This table gives the density and volume per atom for 11 crystals of four elements. The values come from calculations with RPBE+D3, done in VASP. Unlike the other columns, the mean atomic mass comes from the formula alone.

```
crystal       structure  mean atomic mass (u)  density (g/cm³)  volume per atom (Å³)
Mg2Hg4Te3Se3       P3m1                 122.6            6.358                  32.0
Cu2ZnSnSe4          I-4                  78.4            5.629                  23.1
GaInCu2Se4          I-4                  78.4            5.597                  23.3
AlGaIn2Se6        P-6m2                  80.0            5.263                  25.2
Al2GaInO6            R3                  33.5            5.244                  10.6
In6Sb3AsP2         P31m                  99.3            5.228                  31.5
AlGaCdTe4           I-4                 102.8            5.198                  32.8
MgZn2CdTe4           Pm                  97.2            5.085                  31.8
AlInSbP             R3m                  73.6            4.423                  27.6
ZnCdGeS4           Imma                  54.1            4.388                  20.5
Si2GeSnO8            P1                  31.3            3.071                  16.9
```

The volume per atom is largest for AlGaCdTe4, with 32.8 Å³. It is smallest for Al2GaInO6, with 10.6 Å³. The table shows a link between the two properties. A larger volume per atom mostly comes with a higher mean atomic mass. AlInSbP does not fit the pattern when set beside Cu2ZnSnSe4. Its volume per atom is larger (27.6 Å³ against 23.1 Å³). Its mean atomic mass is lower (73.6 u against 78.4 u).